Calculations with PBEsol in GPAW 26.7.0 gave band gap and surface energy for 8 films that contain cadmium. The table collects the results.

| crystal | crystal structure | film | band gap (eV) | surface energy (J/m²) |
|---|---|---|---|---|
| Cd5TeSe2S2(100) | Imm2 | 4.3 Å | 1.995 | 0.29 |
| CdPbSe2(100) | Pmn2_1 | 4.0 Å | 1.022 | 0.24 |
| CdSe(110) | zinc blende | 10.8 Å | 1.208 | 0.35 |
| Cd2HgTe2Se(11-20) | P3m1 | 6.7 Å | 1.221 | 0.26 |
| CdHg2Te3(010) | Imm2 | 13.8 Å | 0.613 | 0.19 |
| Cd2SeS(110) | P4/mmm | 11.1 Å | 0.000 | 0.32 |
| ZnCdTeSe(11-20) | P3m1 | 8.5 Å | 1.572 | 0.16 |
| ZnCd2Te2Se(11-20) | P3m1 | 8.8 Å | 1.399 | 0.28 |

In this table the surface energy and the band gap show no clear relation.